# Table: maximum atomic spin moments for crystals that contain titanium

Runs with LDA in SIESTA 5.4.2 give the maximum atomic spin moments of 9 crystals that contain titanium shown below. Structure relaxation precedes these calculations and uses PBE. The calculations do not produce the mean atomic mass. The formula determines it.

| crystal | mean atomic mass (u) | max. spin moment of an atom (μB) |
|---|---|---|
| Ti2AlCo (R3m) | 45.41 | 0.1 |
| HfTi2NbO8 (P-4m2) | 41.26 | 0.3 |
| Ti2TaNbCo8 (P3m1) | 70.09 | 0.4 |
| Ti2TaCo8Mo (P3m1) | 70.34 | 0.5 |
| Ti2MnFe (P4/mmm) | 51.63 | 0.6 |
| BaLiTiH6 (F-43m) | 22.02 | 0.8 |
| TiCo2Sn (Heusler) | 71.11 | 0.9 |
| TiBrCl (P4/nmm) | 54.41 | 1.9 |
| TiCoO3 (R-3) | 30.96 | 2.5 |

Knowing the maximum atomic spin moment of a crystal here says little about its mean atomic mass. The maximum atomic spin moment ranges from 0.1 μB for Ti2AlCo to 2.5 μB for TiCoO3.